## Calculated density, maximum zone-centre phonon frequency without LO shift and minimum optical phonon frequency for a set of crystals that contain yttrium

The table below gives the density, maximum zone-centre phonon frequency without LO shift and minimum optical phonon frequency of 10 crystals that contain yttrium, all calculated with PET-OMAD-S in UPET 0.3.1.

| crystal | structure | density (g/cm³) | max. phonon at Γ, no LO shift (cm⁻¹) | min. optical phonon at Γ (cm⁻¹) |
|---|---|---|---|---|
| Y4GaPd4Bi | P4/m | 8.301 | 190.0 | 57 |
| YAlInSb3 | I4mm | 6.145 | 195.7 | -46 |
| YTaGa3Ag3 | P-4m2 | 9.371 | 202.5 | 58 |
| YSc3Sb4 | R-3m | 5.797 | 231.1 | 71 |
| YAlIn2N4 | I-4m2 | 6.864 | 570.0 | -235 |
| YSc5N6 | P2/m | 4.715 | 656.9 | 164 |
| Y3GaIn2N6 | P4mm | 6.863 | 757.9 | -223 |
| YSc2BN4 | I-4m2 | 4.556 | 778.4 | -548 |
| YH2 | fluorite | 4.418 | 1081.0 | 940 |
| Y2GaBN4 | P3m1 | 4.891 | 1145.6 | -312 |

Crystals with a higher density mostly have a lower maximum zone-centre phonon frequency without LO shift, though not without exceptions. Compare YAlIn2N4 with YAlInSb3: density 6.864 g/cm³ against 6.145 g/cm³, maximum zone-centre phonon frequency without LO shift 570.0 cm⁻¹ against 195.7 cm⁻¹. The density of YAlIn2N4 is higher, and still its maximum zone-centre phonon frequency without LO shift is higher.

Of the crystals in the table, YTaGa3Ag3 has the highest density, 9.371 g/cm³, and YH2 the lowest density, 4.418 g/cm³. The 4 crystals that contain gallium have a mean density of 7.357 g/cm³. For the others the mean is 5.416 g/cm³. In the phonon table, negative frequencies stand for imaginary ones. Where one appears, the structure is not stable in this form. These results say nothing about whether every crystal here can be made, and some exist only on paper.